### Table of calculated minimum direct gap, effective hole mass and effective electron mass: crystals that contain selenium

Calculations with WC in SIESTA were carried out for 8 crystals that contain selenium. The resulting minimum direct gap, effective hole mass and effective electron mass are summarized in the table. The crystal structures had previously been relaxed with PBEsol. The column of mean atomic masses is given by the formula of each crystal rather than by the calculations.

```
crystal      structure  minimum direct gap (eV)  hole mass (mₑ)  electron mass (mₑ)  mean atomic mass (u)
Sc2SeO2         I4/mmm                      2.0             0.5                 3.3                 40.18
Mg4Pb4SeS7          Cm                      1.7             0.4                 0.6                 76.84
Si2Se3S             C2                      2.5             0.9                 0.5                 54.19
ZnBe3Se2S2         R3m                      3.0             0.4                 0.4                 39.31
Sn2Se3S             C2                      1.2             0.4                 0.2                 84.40
Na3AlSeC          Ima2                      0.9             1.6                 0.2                 31.16
Zn4CdSe5           R3m                      1.0             0.3                 0.1                 76.88
MgCd4Te2Se3        R3m                      0.4             0.2                 0.1                 96.61
```

- The largest effective hole mass in the table is found for Na3AlSeC (1.6 mₑ), and the smallest effective hole mass for MgCd4Te2Se3 (0.2 mₑ).
- In most cases, the effective hole mass is smaller where the mean atomic mass is higher.
- An exception to this tendency is provided by Si2Se3S and ZnBe3Se2S2: Si2Se3S has the higher mean atomic mass of the two (54.19 u against 39.31 u), yet its effective hole mass (0.9 mₑ) is larger than that of ZnBe3Se2S2 (0.4 mₑ).